Listed below are 10 crystals of space group C2/m that contain silicon together with their formation energy and volume per atom. These quantities were computed at the MACE-MPA-0 level, and MACE was used for all calculations.

\begin{tabular}{lrr}
\hline
crystal & formation energy (eV/atom) & volume per atom (Å³) \\
\hline
Si4Ge & 0.00 & 20.953 \\
Zr2W3Si4 & -0.02 & 15.768 \\
Ti2SiGe & -0.49 & 15.347 \\
TaWSi4 & -0.38 & 13.960 \\
CoNi3Si8 & -0.41 & 13.276 \\
ZrTiCo4Si4 & -0.73 & 13.272 \\
CrWSi4 & -0.31 & 12.862 \\
ZrSiO4 & -3.09 & 12.512 \\
VMnSi4 & -0.41 & 12.043 \\
Ga4SiO8 & -2.17 & 10.857 \\
\hline
\end{tabular}

In most cases, the formation energy is higher where the volume per atom is larger. This tendency does not hold for Ti2SiGe and CrWSi4. Although Ti2SiGe has the larger volume per atom of the two (15.347 Å³ against 12.862 Å³), its formation energy, -0.49 eV/atom, is lower than that of CrWSi4, -0.31 eV/atom. The trend is not followed by ZrTiCo4Si4 and VMnSi4 either. With 13.272 Å³, ZrTiCo4Si4 has the larger volume per atom of the two (compared with 12.043 Å³ for VMnSi4), but its formation energy of -0.73 eV/atom is lower than that of VMnSi4, -0.41 eV/atom. The highest formation energy in the table is found for Si4Ge (0.00 eV/atom), and the lowest for ZrSiO4 (-3.09 eV/atom).